Below are 13 boron-doped crystals with their density of states near the Fermi level and substitution energy. I computed every value in GPAW at the PBEsol level.

```
crystal	crystal structure	defect	DOS within 0.4 eV of the Fermi level (states/eV per atom)	substitution energy (eV)
Ti4AlInC2	P-6m2	B-doped, cell of 32 atoms	0.40	1.42
HfMoN2	P-6m2	B-doped, cell of 36 atoms	0.26	1.39
Zr4Al2CN	P-3m1	B-doped, cell of 32 atoms	0.39	1.32
WSiC2	R3m	B-doped, cell of 28 atoms	0.36	1.19
TaW3C4	Pmm2	B-doped, cell of 32 atoms	0.39	1.10
Zr2CN	R-3m	B-doped, cell of 28 atoms	0.25	1.01
SiC	I4/mmm	B-doped, +2% biaxial strain in the (001) plane, cell of 32 atoms	0.17	0.87
Ge3Sn	R3m	B-doped, cell of 28 atoms	0.12	0.77
CrMoCN	P-6m2	B-doped, cell of 32 atoms	0.39	0.25
Hf2Ta2NbC5	C2/m	B-doped, cell of 30 atoms	0.28	0.19
Si3Ge2Sn2C3	P3m1	B-doped, cell of 30 atoms	0.07	-0.68
SnGeSiC	R3m	B-doped, cell of 28 atoms	0.10	-0.86
Si4GeC3	P-43m	B-doped, cell of 32 atoms	0.18	-1.98
```

The density of states near the Fermi level is highest for B-doped Ti4AlInC2, at 0.40 states/eV per atom, and lowest for B-doped Si3Ge2Sn2C3, at 0.07 states/eV per atom. Crystals with a higher density of states near the Fermi level mostly have a higher substitution energy as well. This does not hold for B-doped CrMoCN and B-doped HfMoN2: B-doped CrMoCN has the higher density of states near the Fermi level of the two, 0.39 states/eV per atom against 0.26 states/eV per atom, and still the lower substitution energy, 0.25 eV against 1.39 eV. B-doped Hf2Ta2NbC5 and B-doped SiC also go against the tendency. B-doped Hf2Ta2NbC5 has the higher density of states near the Fermi level (0.28 states/eV per atom against 0.17 states/eV per atom), yet its substitution energy of 0.19 eV is lower than that of B-doped SiC, which is 0.87 eV.

For the defects, the charge is zero and the reference for exchanged atoms is the pure elements.